Below are 12 films that contain gallium. Their electron affinity and band gap come from calculations with HSE06, run in VASP. The crystal structures were relaxed beforehand with r2SCAN, a different method from the one used for these values.

```
crystal	crystal structure	film	electron affinity (eV)	band gap (eV)
GaSb(10-10)	wurtzite	3.7 Å	3.5	1.91
GaInP2(11-20)	P3m1	4.0 Å	3.5	2.64
YAl2GaN4(010)	C2/m	7.7 Å	4.0	0.69
Sc5GaN6(010)	C2/m	9.4 Å	2.0	2.06
Al2Ga3Sb4As(100)	Imm2	8.6 Å	3.9	1.21
AlGa4Sb5(100)	Imm2	6.5 Å	4.5	0.60
AlGa3InP5(11-20)	R3m	3.9 Å	3.4	2.71
GaTlSe2(100)	I4/mcm	11.9 Å	4.9	1.30
GaInS3(110)	C2/m	11.0 Å	5.1	1.09
Al3GaBiAs3(11-20)	R3m	6.2 Å	4.7	0.58
GaInAs2(11-20)	R3m	4.2 Å	3.3	2.32
GaIn2Sb2As(11-20)	P3m1	8.8 Å	3.7	1.35
```

Most crystals with a larger band gap have a smaller electron affinity. This is a tendency, not a strict rule. The tendency does not hold everywhere. Take GaTlSe2(100) and YAl2GaN4(010). The band gap of GaTlSe2(100) is 1.30 eV and that of YAl2GaN4(010) is 0.69 eV, so GaTlSe2(100) has the larger band gap. Even so, the electron affinity of GaTlSe2(100) is larger than that of YAl2GaN4(010), 4.9 eV compared with 4.0 eV.

Another exception is GaInP2(11-20) compared with Sc5GaN6(010). GaInP2(11-20) has the larger band gap, 2.64 eV against 2.06 eV. Yet its electron affinity is larger, 3.5 eV compared with 2.0 eV. The band gap is largest for AlGa3InP5(11-20) (2.71 eV) and smallest for Al3GaBiAs3(11-20) (0.58 eV).